The table below lists the density and degree of spin polarisation near the Fermi level of 6 crystals of two elements, calculated with PBEsol in SIESTA 5.4.2. The chemical formula fixes the mean atomic mass, so this quantity requires no calculation.

| crystal | density (g/cm³) | mean atomic mass (u) | degree of spin polarisation (%) |
|---|---|---|---|
| CrO2 (P4_2/mnm) | 5.00 | 28 | 100.00 |
| NiPd (C2/m) | 10.89 | 83 | 78.06 |
| NiPd (P4/mmm) | 10.87 | 83 | 77.34 |
| Co3Ni2 (C2/m) | 9.42 | 59 | 67.53 |
| TiN (WC type) | 5.34 | 31 | 28.80 |
| Fe3Co (P4/mmm) | 8.47 | 57 | 7.77 |

Across the table, the density is usually higher where the mean atomic mass is higher. Density equals the mean atomic mass divided by the volume per atom. With mass in u and volume in Å³, multiplying by 1.6605 gives the density in g/cm³.

Values of the density extend from 10.89 g/cm³ in the case of NiPd (C2/m) to 5.00 g/cm³ in the case of CrO2. Averaged over the 3 crystals that contain nickel, the density is 10.39 g/cm³. The remaining crystals give a mean of 6.27 g/cm³.